For 7 crystals that contain carbon, the minimum direct gap and minimum optical phonon frequency were calculated with r2SCAN+D3(BJ) using the unnamed plane-wave code, and the results are given below.

```
crystal                 minimum direct gap (eV)  min. optical phonon at Γ (cm⁻¹)
H3C4N (P-1)                                 0.2                            35.79
H3C8NOF2 (P2_1/c)                           1.1                            42.58
H13C14S2N2 (P-1)                            0.9                            32.74
H3C8N2O2 (P2_1)                             1.6                            26.55
H9C14I (Pnma)                               2.7                            19.56
HSeC2 (C2/c)                                1.1                            32.98
SnAs2H22C16Br6F2 (P-1)                      2.3                            21.26
```

As a tendency, the minimum direct gap was smaller for crystals with a higher minimum optical phonon frequency. H3C8NOF2 was an exception when compared with H13C14S2N2. Its minimum optical phonon frequency was higher, 42.58 cm⁻¹ against 32.74 cm⁻¹, and yet its minimum direct gap was larger, 1.1 eV against 0.9 eV.